The table lists Young's modulus, elastic constant C33 and volume per atom for 19 crystals of space group R-3. We compute every value with PET-OMAD-S, running UPET.

```
crystal      Young's modulus (GPa)  C33 (GPa)  volume per atom (Å³)
Sn                            51.0      64.45                30.540
CuAg3Au2Sn6                   56.3     123.65                21.851
CuAg5Sn6                      42.2     114.16                21.776
Li2NbSbSe6                    47.2      76.62                21.606
MgSiSe3                       81.4     104.44                20.932
MgGeS3                        84.7     112.96                18.748
MgTiS3                        82.5     113.55                18.692
Si                           106.7     165.97                17.625
NbAl10W                      212.7     255.98                15.522
NaNbO3                        99.0      91.94                12.893
MgPdF6                        67.6      87.94                12.281
CdTiO3                       134.2     204.64                11.727
CdGeO3                       143.1     221.13                11.372
LiTaO3                        88.5     111.02                11.104
CaSnB2O6                     154.9     143.22                10.988
CaMgC2O6                     115.2     106.84                10.625
Mg6WSeO12                    191.4     226.50                10.547
MgTiO3                       223.2     253.53                10.194
MgGeO3                       241.0     272.67                 9.792
```

If we scan the volume per atom column, Sn comes out on top and MgGeO3 ends up at the bottom. If we compare any two crystals, the one with the larger volume per atom most often has the lower Young's modulus. NbAl10W breaks this: its volume per atom is 15.522 Å³ against 11.104 Å³ for LiTaO3, so it has the larger volume per atom, yet its Young's modulus of 212.7 GPa is higher than the 88.5 GPa of LiTaO3. Averaging the volume per atom over the 9 crystals that contain oxygen gives 11.027 Å³. Over the remaining crystals it gives 19.957 Å³.

These results leave open whether every crystal in the list can be made, and some of them exist only on paper.